This memo covers 10 cadmium-doped crystals. For each one the table gives the substitution energy and distance to the site's neighbours, calculated with PET-OMat-S in UPET.

| crystal | crystal structure | defect | substitution energy (eV) | mean distance to neighbours (Å) |
|---|---|---|---|---|
| RbZnF3 | cubic perovskite | Cd-doped, cell of 40 atoms | 0.5 | 2.23 |
| Sc2AlInO6 | R3 | Cd-doped, cell of 40 atoms | 6.1 | 2.29 |
| FeCo | CsCl type | Cd-doped, cell of 32 atoms | 1.1 | 2.59 |
| CsTlBrCl | P4mm | Cd-doped, cell of 32 atoms | 1.3 | 2.60 |
| Al2In3As4P | R3m | Cd-doped, cell of 30 atoms | 0.9 | 2.68 |
| Al2Ru | Fddd | Cd-doped, cell of 24 atoms | 1.9 | 2.74 |
| V3Au | Pm-3n | Cd-doped, cell of 32 atoms | 1.5 | 2.76 |
| Mg2VBr6 | P-31m | Cd-doped, cell of 27 atoms | 1.9 | 2.79 |
| InTe | – | Cd-doped, sheet, cell of 36 atoms | 0.3 | 2.87 |
| ScBiSb2Se6 | – | Cd-doped, sheet, cell of 40 atoms | 3.1 | 3.23 |

No crystal in the table exceeds Cd-doped Sc2AlInO6 in substitution energy (6.1 eV), and none falls below Cd-doped InTe (0.3 eV). There is no consistent pattern linking substitution energy to distance to the site's neighbours among these entries. Crystals that contain aluminium (3 of them) average 3.0 eV in substitution energy, while the remaining ones average 1.4 eV. Defect energies are given for neutral defects, with atoms exchanged with the pure elements.